### Calculated band gap, density and volume per atom of crystals that contain selenium

This data set lists the band gap, density and volume per atom of 10 crystals that contain selenium, all calculated with PBEsol in the unnamed code.

| crystal | structure | band gap (eV) | density (g/cm³) | volume per atom (Å³) |
|---|---|---|---|---|
| HfTa3Se3O5 | Pmm2 | 0.00 | 9.2 | 15.7 |
| Fe3Se4 | C2/m | 0.00 | 7.5 | 15.2 |
| LiCuAg2Se2 | P-6m2 | 0.00 | 7.5 | 16.4 |
| GaIn3Se4 | Cmmm | 0.00 | 6.4 | 23.6 |
| MnNiSeS | R3m | 0.00 | 6.4 | 14.7 |
| W3MoSe12 | P4 | 0.39 | 5.9 | 28.3 |
| FeAg2GeSe4 | Pmn2_1 | 0.00 | 5.8 | 23.8 |
| Sn4Se7S | R3m | 0.18 | 5.6 | 26.0 |
| SrSeO3 | P2_1/m | 3.63 | 4.7 | 15.0 |
| Cu2SeC2SN2 | Pm | 1.97 | 3.4 | 17.8 |

As a rule, though not without exceptions, the crystals whose density is higher are those whose band gap is smaller. Set against FeAg2GeSe4, W3MoSe12 breaks the pattern: with 5.9 g/cm³ its density is higher than the 5.8 g/cm³ of FeAg2GeSe4, but with 0.39 eV its band gap is larger than the 0.00 eV of FeAg2GeSe4.